Crystals of space group I4/mmm: effective electron mass and band gap

For 7 crystals of space group I4/mmm, effective electron mass and band gap were calculated with WC using SIESTA. The results are tabulated below. Before the calculations, each structure was relaxed with PBEsol.

| crystal | electron mass (mₑ) | band gap (eV) |
|---|---|---|
| Sc2GaN3 | 0.237 | 0.327 |
| Ba4ZrHfPb2O12 | 0.182 | 0.365 |
| Sr2ZnH6 | 0.384 | 1.124 |
| Sc2SeO2 | 3.256 | 1.196 |
| Ba2ZnH6 | 0.397 | 1.538 |
| Na2La2Ti3O10 | 0.573 | 2.090 |
| Sr2ScNbO6 | 0.572 | 2.646 |

A larger effective electron mass generally goes with a larger band gap in this set. Sc2SeO2 departs from this. Its effective electron mass is larger than that of Sr2ScNbO6 (3.256 mₑ against 0.572 mₑ), yet its band gap is smaller (1.196 eV against 2.646 eV). Calculations of this kind do not show whether all of these crystals can be made, and some exist only on paper.